Values for density and mean nearest-neighbour distance of 10 crystals of space group Fd-3m come from MACE-MPA-0 calculations run in MACE. The mean atomic mass column is taken from the formula, not calculated.

```
crystal	mean atomic mass (u)	density (g/cm³)	mean nearest-neighbour distance (Å)
Si3N4	20.04	3.91	1.8225
Ge3N4	39.13	6.31	1.9470
Sc2Ge2O7	31.56	5.01	1.9558
Zn3O4	37.16	5.57	1.9968
Cd2Re2O7	64.48	8.47	2.0310
LiRhO2	35.46	5.94	2.1189
Sn3N4	58.88	7.37	2.1264
TaAgO3	67.36	7.64	2.1303
Zn3Ni2Si	56.94	7.38	2.4170
Nb	92.91	8.14	2.8760
```

Crystals with a higher mean atomic mass mostly have a larger mean nearest-neighbour distance too. One exception is Ge3N4. Its mean atomic mass is higher than that of LiRhO2 (39.13 u vs 35.46 u), but its mean nearest-neighbour distance is smaller (1.9470 Å vs 2.1189 Å).

Nb has the largest mean nearest-neighbour distance (2.8760 Å), Si3N4 the smallest (1.8225 Å). Si3N4 1.8225 Å, Ge3N4 1.9470 Å, Sn3N4 2.1264 Å: the mean nearest-neighbour distance increases at each step down the group.